## Computed minimum direct gap and minimum optical phonon frequency of selected crystals of three elements

This table holds calculated minimum direct gap and minimum optical phonon frequency for 12 crystals of three elements. The calculations used PBE+D3(BJ) as implemented in VASP.

| crystal | minimum direct gap (eV) | min. optical phonon at Γ (cm⁻¹) |
|---|---|---|
| YScO3 (P3m1) | 4.029 | 155.4 |
| TiCdCl6 (C2) | 1.926 | 25.8 |
| MgSn3O4 (Amm2) | 2.018 | 76.9 |
| Zn2AsI (R3m) | 0.357 | 37.7 |
| W2TeS3 (Pmn2_1) | 1.165 | 26.7 |
| Al2AsP (P-4m2) | 1.435 | 114.7 |
| ZnSn5O6 (Pmm2) | 1.442 | 48.9 |
| CsSnBr3 (cubic perovskite) | 0.473 | 16.7 |
| CdSn3O4 (P4mm) | 1.193 | 19.6 |
| ZnSnS3 (P3m1) | 0.934 | 28.7 |
| LiHO (P2_1/m) | 4.722 | 191.8 |
| LiH2N (P-42_1m) | 3.959 | 242.9 |

The highest minimum optical phonon frequency belongs to LiH2N, at 242.9 cm⁻¹. The lowest minimum optical phonon frequency belongs to CsSnBr3, at 16.7 cm⁻¹. In most cases, the minimum optical phonon frequency is higher where the minimum direct gap is larger. CdSn3O4 has a larger minimum direct gap than Zn2AsI (1.193 eV against 0.357 eV). Its minimum optical phonon frequency is nevertheless lower: 19.6 cm⁻¹ against 37.7 cm⁻¹. The mean minimum optical phonon frequency is 38.2 cm⁻¹ among the 5 crystals that contain tin and 113.6 cm⁻¹ among the others.